# Table of density of states near the Fermi level and defect formation energy for point defects in crystals that contain aluminium

Listed are 10 point defects in crystals that contain aluminium with their density of states near the Fermi level and defect formation energy, as calculated with PBEsol in GPAW 26.7.0.

```
crystal   crystal structure                                                               defect  DOS within 0.4 eV of the Fermi level (states/eV per atom)  defect formation energy (eV)
AlRh3              P6_3/mmc                                         Rh vacancy, cell of 23 atoms                                                      1.048                          1.75
AlRu                   R-3m  Ru vacancy, +1% biaxial strain in the (111) plane, cell of 31 atoms                                                      0.738                          1.69
HfAl8Co4             I4/mmm                                         Co vacancy, cell of 25 atoms                                                      0.579                          1.88
AlGaMo6                Pm-3                                  Mo-on-Al antisite, cell of 32 atoms                                                      0.538                          1.85
Ti2AlN             P6_3/mmc                                   Al-on-N antisite, cell of 32 atoms                                                      0.446                          8.89
Al2NiRh              P4/mmm                                  Ni-on-Rh antisite, cell of 32 atoms                                                      0.437                          0.85
AlCuTe2                R-3m                                     H interstitial, cell of 29 atoms                                                      0.359                          0.73
YAlSi                  Cmcm                                   Al-on-Y antisite, cell of 36 atoms                                                      0.346                          3.05
ZrAl2Ga              I4/mmm                                  Ga-on-Al antisite, cell of 36 atoms                                                      0.328                         -0.08
Al10WMo                P312                           Al vacancy (site 4 of 5), cell of 35 atoms                                                      0.281                          2.04
```

The density of states near the Fermi level of these crystals shows no clear dependence on their defect formation energy. The density of states near the Fermi level ranges from 0.281 states/eV per atom for the Al vacancy in Al10WMo to 1.048 states/eV per atom for the Rh vacancy in AlRh3.

All defects are neutral. Their energies are given for atoms exchanged with the pure elements.